### Mean nearest-neighbour distance and density of states near the Fermi level for a set of films that contain lithium

The table lists 14 films that contain lithium with their mean nearest-neighbour distance and density of states near the Fermi level, all calculated with PBEsol in VASP.

| crystal | crystal structure | film | mean nearest-neighbour distance (Å) | DOS within 0.2 eV of the Fermi level (states/eV per atom) |
|---|---|---|---|---|
| Li2CuO2(010) | Immm | 7.4 Å | 1.91 | 0.65 |
| LiTiO2(001) | I4_1/amd | 8.4 Å | 2.00 | 0.24 |
| Li2Pt3B(001) | P4_332 | 10.1 Å | 2.25 | 0.27 |
| LiTa6Ga2C3(10-10) | – | 8 Å, Li at the surface | 2.27 | 0.54 |
| LiZn2HgP2(110) | – | 8 Å, Hg at the surface | 2.47 | 0.37 |
| LiRh2As(110) | Heusler | 6.2 Å | 2.48 | 0.43 |
| LiPd(110) | CsCl type | 4.2 Å | 2.62 | 0.48 |
| Li2Hf3Ru5(110) | – | 11 Å, Li at the surface | 2.64 | 0.74 |
| LiAg(0001) | – | 10 Å, Ag at the surface | 2.68 | 0.36 |
| Li2RuSb2(010) | Cmcm | 21.0 Å | 2.72 | 0.42 |
| Li3Cd(110) | Fm-3m | 7.0 Å | 2.75 | 0.58 |
| LiSnSb(100) | Cmc2_1 | 4.3 Å | 2.77 | 0.46 |
| LiHg(110) | CsCl type | 6.9 Å | 2.80 | 0.34 |
| LiBi2(010) | Cmcm | 15.3 Å | 3.13 | 0.44 |

The mean nearest-neighbour distance ranges from 1.91 Å for Li2CuO2(010) up to 3.13 Å for LiBi2(010). Knowing the density of states near the Fermi level of a crystal in this set says little about its mean nearest-neighbour distance.